## A survey of density of states near the Fermi level and substitution energy in iron-doped crystals

The 15 iron-doped crystals in the table below are compared by their density of states near the Fermi level and substitution energy. Every entry is a calculated value, obtained with PBEsol as implemented in VASP 6.6.1.

| crystal | crystal structure | defect | DOS within 0.4 eV of the Fermi level (states/eV per atom) | substitution energy (eV) |
|---|---|---|---|---|
| Cd3Pd | Cu3Au type | Fe-doped, cell of 32 atoms | 0.4 | 1.93 |
| AuPt3 | Cu3Au type | Fe-doped, cell of 32 atoms | 1.0 | -1.02 |
| MoN | P6_3/mmc | Fe-doped, cell of 32 atoms | 0.4 | 1.22 |
| AlPt | P2_13 | Fe-doped, cell of 32 atoms | 0.3 | 1.97 |
| ZrTi2CN2 | I4/mmm | Fe-doped, cell of 30 atoms | 0.4 | 3.91 |
| Mn5Si3 | P6_3/mcm | Fe-doped, cell of 32 atoms | 1.2 | 0.07 |
| CoRh | WC type | Fe-doped, cell of 36 atoms | 1.3 | -0.07 |
| ZnAl4Ni | I422 | Fe-doped, cell of 24 atoms | 0.4 | 0.55 |
| MnAuSb | half-Heusler | Fe-doped, cell of 24 atoms | 0.6 | 0.84 |
| Re | hcp | Fe-doped, cell of 36 atoms | 0.8 | 0.13 |
| Ti3MoSi4 | Pmmm | Fe-doped, −1.5% biaxial strain in the (010) plane, cell of 32 atoms | 0.7 | 0.28 |
| Ru3PbO8 | C2/m | Fe-doped, cell of 24 atoms | 0.6 | -0.18 |
| TaNbCo4 | F-43m | Fe-doped, cell of 24 atoms | 1.4 | 0.01 |
| Co3Si | P6_3/mmc | Fe-doped, cell of 24 atoms | 1.3 | 0.10 |
| Co | hcp | Fe-doped, cell of 36 atoms | 1.0 | 0.16 |

Where the substitution energy is higher, the density of states near the Fermi level is generally lower. One departure from the rule concerns Fe-doped Co3Si and Fe-doped Ru3PbO8. Although Fe-doped Co3Si has the higher substitution energy (0.10 eV, compared with -0.18 eV), its density of states near the Fermi level of 1.3 states/eV per atom is higher than the 0.6 states/eV per atom of Fe-doped Ru3PbO8. Also at odds with the trend are Fe-doped TaNbCo4 and Fe-doped AuPt3. The substitution energy of Fe-doped TaNbCo4, 0.01 eV, is higher than that of Fe-doped AuPt3, -1.02 eV, whereas the density of states near the Fermi level of Fe-doped TaNbCo4, 1.4 states/eV per atom, is higher than the 1.0 states/eV per atom found for Fe-doped AuPt3. A mean density of states near the Fermi level of 1.2 states/eV per atom is found for the 4 entries that contain cobalt, compared with 0.6 states/eV per atom for the rest. Of all the entries, Fe-doped TaNbCo4 shows the highest density of states near the Fermi level and Fe-doped AlPt the lowest: 1.4 states/eV per atom against 0.3 states/eV per atom. The defects considered here are neutral, and their energies refer to atoms exchanged with the pure elements.